**Crystals that contain aluminium: mean nearest-neighbour distance and formation energy**

Listed are 8 crystals that contain aluminium with their mean nearest-neighbour distance and formation energy, as calculated with PBE in GPAW.

\begin{tabular}{lrrr}
\hline
crystal & structure & mean nearest-neighbour distance (Å) & formation energy (eV/atom) \\
\hline
Al2In & I4/mmm & 2.9116 & 0.1283 \\
Ta2NbAl6 & C222 & 2.7235 & -0.0874 \\
Sc3AlGe & Pm-3m & 2.7159 & -0.1429 \\
MnAlFe2 & Heusler & 2.4620 & -0.1864 \\
LuAlAu & half-Heusler & 2.8237 & -0.5900 \\
LiAl2Ir & Heusler & 2.6195 & -0.7090 \\
AlB2N3 & R32 & 1.5303 & -0.7358 \\
Zr4AlN3 & P6\_3/mmc & 2.3624 & -1.4555 \\
\hline
\end{tabular}

In most cases the mean nearest-neighbour distance is larger where the formation energy is higher. The tendency does not hold for Sc3AlGe and LuAlAu: the formation energy of Sc3AlGe is higher (−0.1429 eV/atom against −0.5900 eV/atom), while its mean nearest-neighbour distance is smaller (2.7159 Å against 2.8237 Å).